Films with (11-20) faces and their calculated surface energy, work function, density of states near the Fermi level and maximum atomic spin moment

Calculations with PBEsol in VASP yielded the surface energy, work function, density of states near the Fermi level and maximum atomic spin moment of 16 films with (11-20) faces, which are listed below.

\begin{tabular}{lrrrrrr}
\hline
crystal & crystal structure & film & surface energy (J/m²) & work function (eV) & DOS within 0.2 eV of the Fermi level (states/eV per atom) & max. spin moment of an atom (μB) \\
\hline
Hf2CrCN2(11-20) & P3m1 & 4.8 Å & 3.2 & 3.6 & 0.47 & 1.992 \\
CoNiRu(11-20) & P3m1 & 3.8 Å & 2.8 & 4.5 & 1.61 & 1.715 \\
Co6Cu(11-20) & R-3m & 4.9 Å & 2.7 & 4.5 & 1.03 & 1.803 \\
FeCo2(11-20) & P-6m2 & 6.1 Å & 2.7 & 4.4 & 0.98 & 2.873 \\
Ni6Pt(11-20) & R-3m & 3.8 Å & 2.4 & 4.8 & 1.77 & 0.851 \\
FeNiCu(11-20) & P3m1 & 3.7 Å & 2.3 & 4.4 & 0.81 & 2.878 \\
Ni2Pd(11-20) & CdI2 type & 5.2 Å & 2.2 & 4.7 & 1.88 & 0.847 \\
TaCo2Cu(11-20) & P3m1 & 4.0 Å & 2.1 & 4.1 & 1.02 & 1.852 \\
CoPd(11-20) & R-3m & 6.6 Å & 2.1 & 4.6 & 1.27 & 1.988 \\
MgFeO2(11-20) & R-3m & 8.9 Å & 1.7 & 3.2 & 0.20 & 3.600 \\
GdZnSi(11-20) & P-6m2 & 4.1 Å & 1.5 & 3.9 & 0.99 & 6.855 \\
CoCuAg(11-20) & P3m1 & 5.3 Å & 1.5 & 4.4 & 0.82 & 1.823 \\
MnCoSn(11-20) & P6\_3/mmc & 8.6 Å & 1.4 & 4.6 & 0.81 & 3.325 \\
CrSb(11-20) & NiAs type & 5.9 Å & 1.3 & 4.5 & 0.60 & 3.281 \\
CaMn2Sb2(11-20) & P-3m1 & 8.3 Å & 0.7 & 3.9 & 0.92 & 3.375 \\
Fe2AsI(11-20) & P-6m2 & 3.7 Å & 0.4 & 4.3 & 1.13 & 2.399 \\
\hline
\end{tabular}

In general, a higher density of states near the Fermi level is accompanied by a smaller maximum atomic spin moment. One departure from the trend involves GdZnSi(11-20) and Hf2CrCN2(11-20): GdZnSi(11-20) has the higher density of states near the Fermi level of the two (0.99 states/eV per atom versus 0.47 states/eV per atom) but the larger maximum atomic spin moment (6.855 μB versus 1.992 μB).